The table below lists 10 point defects in crystals that contain cadmium with their distance to the site's neighbours and maximum gap near the Fermi level, all of them calculated with PBEsol in GPAW.

```
crystal,crystal structure,defect,mean distance to neighbours (Å),max. gap near the Fermi level (eV)
ZnCdTe2,P-4m2,6.25% Bi,2.72,0.560
CaCd2P2,P-3m1,"C-doped, cell of 30 atoms",2.56,0.787
ZnCd2HgS4,P3m1,"Al-doped, cell of 32 atoms",2.30,0.843
ZnCdSeS,R3m,25% Br,2.75,0.876
ZnCdGe2P4,I-4,"In-doped, cell of 32 atoms",2.54,0.918
CdS2,Pa-3,6.25% Cl,2.63,1.060
CdSiP2,I-42d,10% Zn,2.39,1.240
ZnCdSi2P4,I-4,"Hg-doped, cell of 40 atoms",2.51,1.385
CdAs2O6,P-31m,"Ge-doped, cell of 27 atoms",1.90,2.100
CsCdF3,cubic perovskite,"Al-doped, cell of 35 atoms",1.86,3.157
```

Looking across the table, a larger maximum gap near the Fermi level tends to come with a smaller distance to the site's neighbours. The tendency does not hold for every pair. CdS2 with 6.25% Cl has the larger maximum gap near the Fermi level (1.060 eV against 0.843 eV for Al-doped ZnCd2HgS4), yet its distance to the site's neighbours of 2.63 Å is larger than that of Al-doped ZnCd2HgS4, at 2.30 Å.

Al-doped CsCdF3 comes out with the largest maximum gap near the Fermi level in the table, 3.157 eV, while ZnCdTe2 with 6.25% Bi has the smallest, 0.560 eV. The 5 crystals that contain zinc have a mean maximum gap near the Fermi level of 0.916 eV, while the others average 1.669 eV.